**Table of density, band gap and volume per atom for crystals of three elements**

We calculated density, band gap and volume per atom for 7 crystals of three elements. The method was r2SCAN+D4. The program was the unnamed code. The results are listed below.

| crystal | structure | density (g/cm³) | band gap (eV) | volume per atom (Å³) |
|---|---|---|---|---|
| Mg5ZnO6 | R3 | 3.343 | 3.6 | 11.7 |
| AlAgSe2 | I-42d | 5.000 | 1.8 | 24.3 |
| ZnCdTe2 | P3m1 | 5.714 | 1.3 | 31.5 |
| SrCa3O4 | Pm-3m | 3.859 | 3.9 | 14.6 |
| Zn3CdSe4 | I-42m | 5.568 | 1.8 | 23.3 |
| RbBrO3 | R3m | 4.019 | 4.3 | 17.6 |
| Sr3CaO4 | Pm-3m | 4.673 | 3.8 | 16.3 |

The density ranges from 3.343 g/cm³ for Mg5ZnO6 to 5.714 g/cm³ for ZnCdTe2. A larger volume per atom tends to go with a higher density. Compare AlAgSe2 with Zn3CdSe4. The volume per atom of AlAgSe2, 24.3 Å³, is larger than the 23.3 Å³ of Zn3CdSe4. The density of AlAgSe2, 5.000 g/cm³, is lower than the 5.568 g/cm³ of Zn3CdSe4. This goes against the tendency. To obtain density, divide the mean atomic mass by the volume per atom. Mass is in u and volume in Å³. The factor 1.6605 converts the result to g/cm³. The mean density is 3.974 g/cm³ for the 4 crystals that contain oxygen. For the remaining crystals it is 5.427 g/cm³.